## Computed minimum direct gaps for a set of crystals with the rock-salt structure

The minimum direct gaps in this table belong to 10 crystals with the rock-salt structure and result from calculations with PBE0 in VASP. The crystal structures were relaxed with PBEsol before these calculations. The formula alone fixes the mean atomic mass, so this column does not come from the calculations.

```
crystal  minimum direct gap (eV)  mean atomic mass (u)
KH                           5.3                 20.05
ZnO                          4.6                 40.69
LiBr                         7.1                 43.42
CdO                          3.0                 64.20
NaI                          5.5                 74.95
CaTe                         4.2                 83.84
BaS                          3.9                 84.70
SrTe                         3.9                107.61
TlCl                         3.6                119.91
PbTe                         1.6                167.40
```

The minimum direct gap and the mean atomic mass mostly move in opposite directions: where the minimum direct gap is larger, the mean atomic mass is usually lower. Compare BaS and CdO: the minimum direct gap is 3.9 eV for BaS and 3.0 eV for CdO, while the mean atomic mass is 84.70 u and 64.20 u. So BaS has the larger minimum direct gap but a higher mean atomic mass. Averaged over the 3 crystals that contain tellurium, the minimum direct gap comes to 3.2 eV. The other crystals give a mean of 4.7 eV. Of all entries, LiBr shows the largest minimum direct gap (7.1 eV) and PbTe the smallest (1.6 eV).